Calculated maximum zone-centre phonon frequency without LO shift, lattice parameter a and minimum optical phonon frequency of 16 crystals of space group Pmmm that contain sulfur. Method MACE-MPA-0, program MACE.

```
crystal     max. phonon at Γ, no LO shift (cm⁻¹)  a (Å)  min. optical phonon at Γ (cm⁻¹)
Zr3HfS8                                   291.15  4.393                             -111
Cd3Hg3Te5S                                149.83  4.262                              -42
Cd3Ge3Te5S                                177.46  4.219                             -160
Ba2Sn2SO5                                 555.20  4.185                             -162
Ba2Hf2SO5                                 711.52  4.181                             -224
Zn3Cd3Te5S                                197.58  4.107                             -138
Na3InS2                                   306.67  3.985                              -44
W3SO12                                    989.18  3.793                             -613
CaMgSO                                    551.84  3.712                             -193
ZrHfSiSnS8                                393.78  3.630                             -177
CaPdSO                                    427.17  3.623                             -183
SiGeSn2S8                                 348.02  3.611                             -170
Zr2SiGeS8                                 390.32  3.543                             -171
Si2GeSnS8                                 360.01  3.493                             -208
Si3SnS8                                   393.62  3.397                             -265
ZnCuSO                                    730.63  3.315                             -237
```

Crystals with a higher minimum optical phonon frequency mostly have a larger lattice parameter a. An exception is SiGeSn2S8: its minimum optical phonon frequency is higher than that of Ba2Hf2SO5 (-170 cm⁻¹ against -224 cm⁻¹), yet its lattice parameter a is smaller (3.611 Å against 4.181 Å). Averaged over the 5 crystals that contain silicon, lattice parameter a is 3.535 Å. The remaining crystals average 3.980 Å. Zr3HfS8 tops the table in lattice parameter a with 4.393 Å, and ZnCuSO comes last with 3.315 Å.

Any negative frequency in the table represents an imaginary phonon mode, meaning that the structure cannot be stable in this form.